These 11 point defects in crystals that contain magnesium are listed with their maximum shift of a host atom, defect formation energy and outward shift of the neighbours, which we calculated with MACE-MPA-0 in MACE 0.3.16.

```
crystal       crystal structure                                                      defect  max. shift of a host atom (Å)  defect formation energy (eV)  mean outward shift of neighbours (Å)
Mg2Cd3Te5                   R3m                  Te vacancy (site 2 of 5), cell of 29 atoms                          1.201                         3.220                                 -0.32
MgAl2                     P-3m1                         Al-on-Mg antisite, cell of 27 atoms                          0.032                         0.023                                 -0.03
Mg2ZnCdO4                    Pm                         Mg-on-Zn antisite, cell of 32 atoms                          0.031                        -2.364                                 -0.02
Mg2GaNi3                   R-3m                                Mg vacancy, cell of 23 atoms                          0.431                         1.737                                 -0.01
MgPd                  CsCl type                         Pd-on-Mg antisite, cell of 32 atoms                          0.075                         2.313                                  0.04
MgZn2SeS2                  P3m1  Se-on-S antisite (next to 3 Mg and 1 Zn), cell of 24 atoms                          0.095                         0.418                                  0.09
Mg4Ag3Au                  Im-3m                         Mg-on-Au antisite, cell of 64 atoms                          0.113                         1.209                                  0.11
MgZn3O4                   Pm-3m                                Mg vacancy, cell of 31 atoms                          0.133                         6.031                                  0.13
MgSiN2                   Pna2_1                                Si vacancy, cell of 31 atoms                          0.227                        12.005                                  0.15
MgSn2O4                    Imma                         Sn-on-Mg antisite, cell of 28 atoms                          0.362                         3.193                                  0.27
Mg4ZnHgSe2S4                 Cm                  Mg vacancy (site 3 of 4), cell of 23 atoms                          0.867                         4.337                                  0.28
```

On the whole, the crystals with a larger maximum shift of a host atom are also the ones with a higher defect formation energy. The trend fails for the Te vacancy in Mg2Cd3Te5 and the Si vacancy in MgSiN2. The Te vacancy in Mg2Cd3Te5 leads in maximum shift of a host atom, 1.201 Å to 0.227 Å, and yet its defect formation energy of 3.220 eV is lower than the 12.005 eV of the Si vacancy in MgSiN2. The Mg vacancy in Mg2GaNi3 and the Mg vacancy in MgZn3O4 break the trend too: the Mg vacancy in Mg2GaNi3 has the larger maximum shift of a host atom, 0.431 Å against 0.133 Å, yet its defect formation energy is lower, 1.737 eV against 6.031 eV. The maximum shift of a host atom spans from the Mg-on-Zn antisite in Mg2ZnCdO4, at 0.031 Å, to the Te vacancy in Mg2Cd3Te5, at 1.201 Å. We treat the defects as neutral, with energies for atoms exchanged with the pure elements.